The table lists the mean nearest-neighbour distance and band gap of 17 crystals that contain selenium, calculated with PBEsol in Quantum ESPRESSO. The mean atomic mass was obtained from the formula and is not an output of the runs.

```
crystal	structure	mean nearest-neighbour distance (Å)	mean atomic mass (u)	band gap (eV)
Mn2SeSO8	Amm2	1.65	29.07	0.625
SnSe2O6	Pa-3	1.76	41.41	2.904
Sn4SeSO6	R3m	2.19	56.82	1.634
Cu6TeSeS4	P3m1	2.24	59.67	0.000
BeSe4S	I-4	2.27	59.49	0.000
AlNi4CuSe8	F-43m	2.39	68.36	0.000
Ti2SeS	P2_1/c	2.44	51.69	0.000
PtGeSe	Pca2_1	2.47	115.56	0.432
Cu2Se	antifluorite	2.47	68.69	0.000
Mg4TeSe2S	Cm	2.54	51.85	1.894
Sc4Se3N	Pm-3m	2.60	53.84	0.000
Mg2ZnCdSe4	P4mm	2.68	67.79	0.000
Cd10Hg2Te10SeS	P1	2.73	121.35	0.225
Ba2TiNbSe6	P-3m1	2.75	88.93	0.000
BaSe3	C2/m	2.80	93.56	0.000
Sr2SeS	R-3m	3.02	71.57	2.090
Ba3Se2S	Immm	3.22	100.33	1.854
```

Ba3Se2S has the largest mean nearest-neighbour distance in the table, 3.22 Å, and Mn2SeSO8 has the smallest mean nearest-neighbour distance, 1.65 Å. Crystals with a larger mean nearest-neighbour distance mostly have a higher mean atomic mass as well.

The tendency does not hold for Sc4Se3N and AlNi4CuSe8. Although Sc4Se3N has a larger mean nearest-neighbour distance (2.60 Å against 2.39 Å), its mean atomic mass of 53.84 u is lower than the 68.36 u of AlNi4CuSe8. With a mean nearest-neighbour distance of 2.68 Å for Mg2ZnCdSe4 and 2.73 Å for Cd10Hg2Te10SeS, the two are close, yet their mean atomic masses differ: 67.79 u against 121.35 u.

The calculations do not tell us if every crystal here can be made. Some of them have not been made and exist only on paper.